The table below lists the density of states near the Fermi level and work function of 16 films with (11-20) faces, as calculated with LDA in Quantum ESPRESSO.

```
crystal,crystal structure,film,DOS within 0.2 eV of the Fermi level (states/eV per atom),work function (eV)
LaY(11-20),WC type,8.9 Å,1.75,3.09
BaSi2(11-20),–,"10 Å, Ba at the surface",0.32,3.32
ZrMoCN(11-20),P3m1,4.5 Å,0.88,3.95
ZrHfN2(11-20),P-6m2,7.8 Å,0.54,4.06
ZrB2(11-20),–,"9 Å, Zr at the surface",0.45,4.18
TiVCN(11-20),R3m,5.8 Å,0.57,4.23
VMoN2(11-20),P6_3/mmc,4.2 Å,0.76,4.25
AuSn(11-20),NiAs type,4.3 Å,0.43,4.28
PdSb(11-20),NiAs type,4.1 Å,0.57,4.37
Zr2HfB6(11-20),–,"9 Å, Hf at the surface",0.48,4.53
Al6NiRu(11-20),P-6m2,10.4 Å,0.31,4.68
InNiCu(11-20),P3m1,8.4 Å,0.54,4.75
NbW2CN2(11-20),P-6m2,7.2 Å,0.46,4.80
CdNiO2(11-20),P3m1,4.9 Å,0.45,4.84
NiPd(11-20),R-3m,6.6 Å,1.59,4.93
NiPt(11-20),R-3m,5.3 Å,1.83,5.40
```

If the crystals are sorted by work function, the values of density of states near the Fermi level show no recognisable trend. The 5 crystals that contain nickel have a mean work function of 4.92 eV, whereas the mean for the others is 4.10 eV.